**Crystals of space group R-3 that contain oxygen, calculated lattice parameter a, minimum optical phonon frequency, band gap and maximum zone-centre phonon frequency without LO shift**

CP2K 2026.2 calculations with PBEsol give the lattice parameter a, minimum optical phonon frequency, band gap and maximum zone-centre phonon frequency without LO shift listed here for 8 crystals of space group R-3 that contain oxygen.

| crystal | a (Å) | min. optical phonon at Γ (cm⁻¹) | band gap (eV) | max. phonon at Γ, no LO shift (cm⁻¹) |
|---|---|---|---|---|
| CaHgC2O6 | 5.069 | 69.59 | 2.0 | 1374.8 |
| TaSn2BiO6 | 6.204 | 46.70 | 2.0 | 732.0 |
| ScAlO3 | 5.123 | 207.65 | 4.6 | 712.3 |
| SiSn3O8 | 6.981 | 89.40 | 0.7 | 690.9 |
| Al3InO6 | 4.905 | 161.88 | 3.5 | 675.4 |
| HfSn3O8 | 7.361 | -107.12 | 1.5 | 655.9 |
| GeSn3O8 | 7.118 | 72.94 | 0.4 | 641.9 |
| ScInO3 | 5.469 | 123.12 | 2.8 | 602.2 |

Crystals with a larger lattice parameter a mostly have a smaller band gap. ScInO3 does not fit this trend. Its lattice parameter a is larger than that of CaHgC2O6 (5.469 Å against 5.069 Å), yet its band gap is larger (2.8 eV against 2.0 eV). Of all crystals here, ScAlO3 has the largest band gap and GeSn3O8 the smallest. CaHgC2O6 and ScAlO3 match in lattice parameter a (5.069 Å against 5.123 Å) but not in band gap (2.0 eV against 4.6 eV). Mean band gap: 1.1 eV for the 4 crystals that contain tin, 3.2 eV for the rest. With PBEsol, band gaps usually come out smaller than measured. Imaginary phonon frequencies appear in the table with a minus sign. Their presence means the structure cannot be stable in this form.